The maximum shift of a host atom and outward shift of the neighbours shown here for 10 point defects in crystals that contain arsenic were obtained by calculation, with PBEsol as the method and VASP as the program.

```
crystal       crystal structure                                                       defect  max. shift of a host atom (Å)  mean outward shift of neighbours (Å)
AlGaAsN                    P3m1          N vacancy (next to 1 Al and 3 Ga), cell of 31 atoms                           0.24                                 -0.02
AlGa3As2P2                  R3m    P-on-Ga antisite (next to 3 As and 1 P), cell of 32 atoms                           0.10                                  0.01
Li2Mg3As2Se              P4/mmm                                 As vacancy, cell of 31 atoms                           0.51                                  0.18
CuAsS                      Pnma                          Cu-on-As antisite, cell of 24 atoms                           0.19                                 -0.01
Sb3AsSe3                    R3m                          Se-on-Sb antisite, cell of 28 atoms                           0.25                                  0.09
Ni4As3Se5                    R3  As-on-Ni antisite (next to 3 As and 3 Se), cell of 24 atoms                           0.21                                  0.19
RbMg4ScAs4                 P2/m                   Mg vacancy (7-fold site), cell of 29 atoms                           0.26                                 -0.14
Sr4Au4Bi2AsP               Imm2          Au vacancy (next to 2 As and 1 P), cell of 23 atoms                           0.15                                  0.04
AlBAs2               I2_12_12_1                   Al vacancy (site 2 of 2), cell of 31 atoms                           0.30                                 -0.17
NiRhAs                   P4/nmm                                 Ni vacancy, cell of 23 atoms                           0.06                                 -0.04
```

We see no systematic link between the outward shift of the neighbours and the maximum shift of a host atom among these crystals. Of all the crystals listed, the As-on-Ni antisite in Ni4As3Se5 has the largest outward shift of the neighbours (0.19 Å) and the Al vacancy in AlBAs2 the smallest (-0.17 Å).